The table lists the effective electron mass and minimum direct gap of 15 crystals that contain gallium, calculated with HSE06 in the unnamed plane-wave code. All structures had been relaxed with r2SCAN first. The column of mean atomic mass is taken from the formula alone.

```
crystal      structure  electron mass (mₑ)  minimum direct gap (eV)  mean atomic mass (u)
GaB2P3            P3m1               0.319                    2.065                    31
LiGaSnS4           I-4               0.392                    3.372                    46
AlGa2In2N5       I-4m2               0.169                    1.972                    47
GaIn2Cu3O6        C2/m               0.454                    1.860                    49
GaAgO2            P3m1               0.273                    2.799                    52
GaPSe2S2            C2               0.760                    3.009                    54
Ba3Ga2O6        I4/mmm               0.394                    2.941                    59
GaAgSnS4           I-4               0.258                    2.600                    61
AlGaSbP           P3m1               0.193                    0.877                    62
AlGaSbAs          P3m1               0.077                    0.369                    73
GaIn5SbP5         Pmm2               0.071                    0.749                    77
AlGa2In2As5      I-4m2               0.063                    1.092                    77
GaIn4Sb2P3        Imm2               0.046                    0.421                    87
AlGa2InSb4        P3m1               0.089                    0.590                    96
AlGa2In2Sb5      I-4m2               0.042                    0.721                   100
```

In most pairs of crystals, the one with the larger effective electron mass also has the larger minimum direct gap. GaIn2Cu3O6 goes against this: its effective electron mass is larger than that of GaAgO2 (0.454 mₑ against 0.273 mₑ), yet its minimum direct gap is smaller (1.860 eV against 2.799 eV). A further exception concerns AlGaSbAs and AlGa2In2Sb5. Although the effective electron mass of AlGaSbAs is larger (0.077 mₑ against 0.042 mₑ), its minimum direct gap is smaller (0.369 eV against 0.721 eV). The effective electron mass ranges from 0.042 mₑ for AlGa2In2Sb5 to 0.760 mₑ for GaPSe2S2.